Here are 12 crystals that contain phosphorus, and for each one we've got the density, volume per atom, maximum zone-centre phonon frequency without LO shift and minimum optical phonon frequency, computed with PET-OMat-S using UPET 0.3.1.

```
crystal,structure,density (g/cm³),volume per atom (Å³),"max. phonon at Γ, no LO shift (cm⁻¹)",min. optical phonon at Γ (cm⁻¹)
B6P,R-3m,2.6,8.76,1034.0,331.92
Fe3PO7,R3m,3.9,12.14,1028.3,38.76
B3PN2,I-4m2,3.3,7.68,966.8,315.82
Ca3VPO7,I4mm,3.8,11.59,901.7,-500.62
Al2PN,Pmc2_1,2.7,15.00,642.3,129.34
Al5SbAs3P,R3m,3.5,24.21,424.5,44.09
Al3In3As5P,P3m1,4.4,25.92,415.1,32.73
CaFe2AsP,I4mm,5.5,15.54,400.3,172.98
AlIn7Sb5P3,P3m1,5.0,31.82,395.3,18.24
LaPd2P2,I4/mmm,7.7,17.76,365.3,75.65
CdGeP2,I-42d,4.4,23.11,364.0,62.06
NbAgP2,R-3m,6.4,17.12,328.3,-45.86
```

- The range of volume per atom runs from 7.68 Å³ for B3PN2 up to 31.82 Å³ for AlIn7Sb5P3.
- Crystals with a higher maximum zone-centre phonon frequency without LO shift mostly have a smaller volume per atom.
- It doesn't hold for Al3In3As5P compared with NbAgP2. Its maximum zone-centre phonon frequency without LO shift is higher (415.1 cm⁻¹ against 328.3 cm⁻¹), yet its volume per atom, at 25.92 Å³, is larger than that of NbAgP2, at 17.12 Å³.
- Of the crystals listed, 4 contain aluminium. Their volume per atom averages 24.24 Å³, against 14.21 Å³ for the remaining ones.

In this table, a negative phonon frequency is how an imaginary frequency gets written down. If you see one, the structure isn't stable in this form.